Listed here are outward shift of the neighbours, maximum shift of a host atom and defect formation energy for 8 point defects in crystals that contain silicon. The values were obtained from calculations with PET-MAD-S 1.6 in UPET.

```
crystal     crystal structure                                                               defect  mean outward shift of neighbours (Å)  max. shift of a host atom (Å)  defect formation energy (eV)
Ti2TaNbSi8                 Cm                           Si vacancy (site 5 of 6), cell of 23 atoms                                -0.057                          0.247                           0.1
Si4Ge3C                 P-43m                                          C vacancy, cell of 31 atoms                                -0.235                          1.760                           0.9
SrAl2Si2                P-3m1                                  Al-on-Si antisite, cell of 30 atoms                                 0.008                          0.025                           1.2
Si2Ge5C                  P3m1                    C-on-Si antisite (next to 4 Ge), cell of 32 atoms                                -0.253                          0.266                           1.8
PtIrSi2                    Cm                           Ir vacancy (site 3 of 3), cell of 31 atoms                                -0.060                          0.184                           2.5
SiGe                     Imm2  Si vacancy, −1% biaxial strain in the (001) plane, cell of 31 atoms                                -0.227                          0.361                           2.8
Co3IrSi3Ge                 R3                                  Si-on-Ir antisite, cell of 32 atoms                                -0.046                          0.293                           3.4
SiC                      P3m1                            C vacancy (site 4 of 5), cell of 39 atoms                                 0.033                          0.055                           3.8
```

Where the maximum shift of a host atom is larger, the outward shift of the neighbours is usually smaller. Not all crystals follow this pattern. For the Si vacancy in SiGe, the maximum shift of a host atom is 0.361 Å and thus larger than the 0.266 Å of the C-on-Si antisite in Si2Ge5C, while the outward shift of the neighbours of the Si vacancy in SiGe (-0.227 Å) is larger than that of the C-on-Si antisite in Si2Ge5C (-0.253 Å).

Averaged over the 4 crystals that contain germanium, the maximum shift of a host atom is 0.670 Å. The remaining crystals average 0.128 Å. The maximum shift of a host atom is largest for the C vacancy in Si4Ge3C and smallest for the Al-on-Si antisite in SrAl2Si2, with values of 1.760 Å and 0.025 Å respectively.

The defect energies refer to the pure elements as the source and sink of exchanged atoms. The defects are neutral.